# Crystals of space group P3m1: computed Young's modulus and mean nearest-neighbour distance

This table holds 13 crystals of space group P3m1. Its columns give the Young's modulus and mean nearest-neighbour distance. All values came from PET-MAD-S 1.6 calculations in UPET.

| crystal | Young's modulus (GPa) | mean nearest-neighbour distance (Å) |
|---|---|---|
| La2Au2GeSn | 79.94 | 2.868 |
| SnPbSeS | 38.84 | 2.843 |
| Cd6Te2SeS3 | 41.16 | 2.609 |
| Al3CuIrMo3 | 190.87 | 2.577 |
| ScAlIn4As5N | 40.72 | 2.446 |
| ZnCdHgS3 | 49.24 | 2.440 |
| Ga2InP3 | 104.73 | 2.387 |
| Ti3NbAl2N2 | 273.24 | 2.274 |
| Ga3As2N | 105.97 | 2.204 |
| Nb2Mo2CN3 | 444.95 | 2.178 |
| Ta3WC2 | 327.14 | 2.166 |
| NbSiGe2Sn2C2 | 103.22 | 2.157 |
| ZrTa2SiC4 | 221.99 | 2.008 |

The Young's modulus ranged from 38.84 GPa for SnPbSeS to 444.95 GPa for Nb2Mo2CN3. A higher Young's modulus generally went with a smaller mean nearest-neighbour distance. This was a tendency, not a strict rule. The tendency failed for Ti3NbAl2N2 and NbSiGe2Sn2C2. Ti3NbAl2N2 had a higher Young's modulus (273.24 GPa against 103.22 GPa). But its mean nearest-neighbour distance of 2.274 Å was larger than the 2.157 Å of NbSiGe2Sn2C2. Among the crystals that contain carbon, 4 in all, the Young's modulus averaged 274.32 GPa. The remaining crystals averaged 102.75 GPa.